**The maximum zone-centre phonon frequency without LO shift, bulk modulus, shear modulus and mean nearest-neighbour distance of crystals that contain nickel from calculation**

We start with 12 crystals that contain nickel. Their maximum zone-centre phonon frequency without LO shift, bulk modulus, shear modulus and mean nearest-neighbour distance were calculated with SevenNet-l3i5 in SevenNet 0.13.0, and the table shows the results. Calculations of this kind do not tell us whether all of these crystals can actually be made, and some of them exist only on paper.

```
crystal             max. phonon at Γ, no LO shift (cm⁻¹)  bulk modulus (GPa)  shear modulus (GPa)  mean nearest-neighbour distance (Å)
Cd3Ni3Au2 (Pmmm)                                   195.3              125.20                 31.0                                 2.77
NiCu2Ir (P4mm)                                     208.4              148.37                 56.7                                 2.53
Ni2Ir3 (C2/m)                                      249.1              255.21                 95.5                                 2.60
MnFe2Ni2Pd (Cm)                                    260.1              142.30                 44.0                                 2.44
MnFeNi3Pt3 (P-4m2)                                 269.0              240.75                 72.2                                 2.56
Fe7Ni (Fm-3m)                                      276.0              154.06                 38.3                                 2.54
Sr2Cd5Ni5 (P-6m2)                                  299.9               62.49                 21.7                                 2.69
NiPd3Si3Ge (Pm)                                    337.2              153.78                 32.6                                 2.42
Co2Ni2Pt (R3m)                                     373.2              159.57                 75.5                                 2.48
CoNiSiGe (Pmn2_1)                                  386.4              165.70                 46.1                                 2.31
CoNiSiGe (Pmm2)                                    404.3              166.23                 45.7                                 2.35
CrCoNi2B4 (Pm)                                     754.1              260.69                 86.0                                 1.95
```

Cd3Ni3Au2 stands out with the largest mean nearest-neighbour distance in the table (2.77 Å), while the smallest mean nearest-neighbour distance belongs to CrCoNi2B4 (1.95 Å). If you sort the table by maximum zone-centre phonon frequency without LO shift, you will find that a higher maximum zone-centre phonon frequency without LO shift generally means a smaller mean nearest-neighbour distance. One exception is worth pointing out: Sr2Cd5Ni5 has a higher maximum zone-centre phonon frequency without LO shift than NiCu2Ir (299.9 cm⁻¹ against 208.4 cm⁻¹), but its mean nearest-neighbour distance is larger, 2.69 Å compared with 2.53 Å.